The following table gives calculated change in volume per atom, distance to the site's neighbours and substitution energy for 12 bismuth-doped crystals that contain tellurium. The calculations used r2SCAN as implemented in the unnamed plane-wave code.

```
crystal,crystal structure,defect,change in volume (%),mean distance to neighbours (Å),substitution energy (eV)
Mo3Te4,R-3,"Bi-doped, cell of 28 atoms",3.89,3.1438,2.7
Zn3TeSeS,P3m1,"Bi-doped, cell of 36 atoms",2.63,2.6846,3.1
Cu2HgSnTe4,I-42m,"Bi-doped, cell of 32 atoms",2.30,3.0421,1.1
Sn3PbTe4,Cmmm,"Bi-doped, cell of 32 atoms",0.28,3.1790,0.8
Ga2TeSe2,I4_1md,"Bi-doped, cell of 30 atoms",0.13,2.7156,1.2
Ga2TeS2,I4_1md,"Bi-doped, cell of 40 atoms",0.13,2.7122,1.2
Ga4SnSb2Te,I-42m,"Bi-doped, cell of 32 atoms",0.11,2.7389,1.0
GaIn3GeTe5,Imm2,"Bi-doped, cell of 30 atoms",0.07,3.0230,0.7
ScInTe2,R3m,"Bi-doped, cell of 28 atoms",-0.29,3.0321,1.6
HgTe,P3_221,"Bi-doped, cell of 24 atoms",-0.51,3.1012,0.6
Ge2Sn4Te3Se3,Pm,"Bi-doped, cell of 24 atoms",-0.62,3.0758,0.9
TeSe5,P1,"Bi-doped, cell of 30 atoms",-1.08,2.7231,0.2
```

The substitution energy and the change in volume per atom tend to rise together in this table. Take Bi-doped ScInTe2 and Bi-doped Sn3PbTe4. The substitution energy of Bi-doped ScInTe2 is higher, 1.6 eV against 0.8 eV, but its change in volume per atom, -0.29 %, is smaller than that of Bi-doped Sn3PbTe4, 0.28 %. The change in volume per atom is largest for Bi-doped Mo3Te4, with 3.89 %, and smallest for Bi-doped TeSe5, with -1.08 %. Defect energies are stated for neutral defects, with atoms exchanged against the pure elements.